Table of formation energy and density of states near the Fermi level for crystals of space group P-6m2

The following table contains the calculated formation energy and density of states near the Fermi level for 9 crystals of space group P-6m2. All values were obtained with PBE in CP2K.

| crystal | formation energy (eV/atom) | DOS within 0.2 eV of the Fermi level (states/eV per atom) |
|---|---|---|
| Co6RuW | 0.057 | 0.975 |
| KGeAsCl2 | -0.736 | 1.170 |
| Mn6AlSn | 0.124 | 1.012 |
| Mn2TeSe | -0.283 | 0.627 |
| In2AuSn | -0.030 | 0.449 |
| CdNi2Au2Ge | 0.020 | 0.636 |
| W2MoN3 | -0.278 | 0.544 |
| W2SiB | -0.039 | 0.621 |
| LuMg6Hf | 0.078 | 0.569 |

Of the crystals in the table, Mn6AlSn had the highest formation energy (0.124 eV/atom) and KGeAsCl2 the lowest formation energy (-0.736 eV/atom). The formation energy and the density of states near the Fermi level did not show any consistent trend with respect to each other in this set.